FLEUR calculations with LDA gave the densities of states near the Fermi level of the 12 crystals that contain oxygen in the table. The calculations use structures relaxed previously with r2SCAN. The mean atomic mass is taken from the formula, not computed.

```
crystal	structure	DOS within 0.2 eV of the Fermi level (states/eV per atom)	mean atomic mass (u)
BaSbPO2	P4/mmm	0.485	64.4
ZrO	P-62m	0.058	53.6
InP2BrO4	P4/mmm	0.107	40.1
NaLaTa2O6	Fm-3m	0.290	62.0
TlAgO2	R-3m	0.260	86.1
Ba2MnMoO6	Fm-3m	0.285	52.2
BiFeO3	R3m	0.864	62.6
CsLaTa2O6	Fm-3m	0.303	73.0
Ba2HfTaO6	Fm-3m	0.196	73.0
Sr2TiNbO6	P4/mmm	0.193	41.2
CoNiO2	R-3m	0.611	37.4
NiBiO3	R3m	0.478	63.1
```

The table shows no clear relation between mean atomic mass and density of states near the Fermi level. The density of states near the Fermi level is highest for BiFeO3 (0.864 states/eV per atom) and lowest for ZrO (0.058 states/eV per atom). For BiFeO3, the mean atomic mass is 62.6 u and the density of states near the Fermi level is 0.864 states/eV per atom. For NiBiO3, they are 63.1 u and 0.478 states/eV per atom. The mean atomic masses nearly agree, while the densities of states near the Fermi level do not.